The numbers below are calculated, not measured. They give shear modulus, Poisson's ratio and transverse speed of sound for 6 crystals that contain gallium, from SevenNet-0 runs in SevenNet.

| crystal | structure | shear modulus (GPa) | Poisson's ratio | transverse speed of sound (km/s) |
|---|---|---|---|---|
| AlGaTeSeS | Cc | 13 | 0.227 | 1.8 |
| MnGaNiRh | Pmmm | 39 | 0.373 | 2.1 |
| Ti2GaCo3 | P6_3/mmc | 42 | 0.396 | 2.4 |
| AlGaInP3 | P3m1 | 29 | 0.319 | 2.8 |
| Sc2GaInO6 | P1 | 44 | 0.333 | 3.0 |
| Y3Sc2GaN6 | Cm | 81 | 0.289 | 3.9 |

The highest shear modulus in the table belongs to Y3Sc2GaN6 (81 GPa). The lowest belongs to AlGaTeSeS (13 GPa). Crystals with a higher shear modulus mostly have a higher transverse speed of sound as well. It's a tendency, not a rule. The trend breaks for MnGaNiRh and AlGaInP3. Their shear moduli are 39 GPa and 29 GPa, their transverse speeds of sound 2.1 km/s and 2.8 km/s. So MnGaNiRh has the higher shear modulus but a lower transverse speed of sound.